**Band gap and surface energy of films that contain sulfur**

The table below lists the band gap and surface energy of 13 films that contain sulfur, all calculated with PBE in VASP.

| crystal | crystal structure | film | band gap (eV) | surface energy (J/m²) |
|---|---|---|---|---|
| Rb2PtS2(100) | Immm | 3.7 Å | 0.000 | 0.487 |
| Rh2S3(0001) | R-3c | 5.3 Å | 0.000 | 0.901 |
| CeS(110) | rock salt | 4.0 Å | 0.000 | 1.213 |
| InAgS2(11-20) | R-3m | 5.7 Å | 0.000 | 0.597 |
| Ba3ZnP2S(110) | P4/mmm | 9.9 Å | 0.485 | 0.316 |
| MoSBr(001) | F-43m | 10.1 Å | 0.671 | 0.246 |
| Pb5Se3S2(110) | C2/m | 16.4 Å | 0.941 | 0.304 |
| Sn2SeS(100) | Pmn2_1 | 8.2 Å | 0.942 | 0.306 |
| Sb2Te2S(010) | C2/m | 8.3 Å | 1.054 | 0.141 |
| Cd5Te4S(11-20) | R3m | 6.9 Å | 1.454 | 0.209 |
| Ag2S(100) | Cmcm | 4.6 Å | 2.225 | 0.135 |
| NaS2(110) | I-42d | 3.4 Å | 2.341 | 0.203 |
| KYS2(11-20) | R-3m | 4.0 Å | 3.034 | 0.484 |

- Sorted from the highest surface energy to the lowest surface energy, the list starts with CeS(110) at 1.213 J/m² and ends with Ag2S(100) at 0.135 J/m².
- There is a tendency in the table: a larger band gap mostly comes with a lower surface energy.
- The tendency does not hold for KYS2(11-20) and MoSBr(001). The band gap of KYS2(11-20) is larger, 3.034 eV compared with 0.671 eV, but its surface energy, 0.484 J/m², is higher than that of MoSBr(001), 0.246 J/m².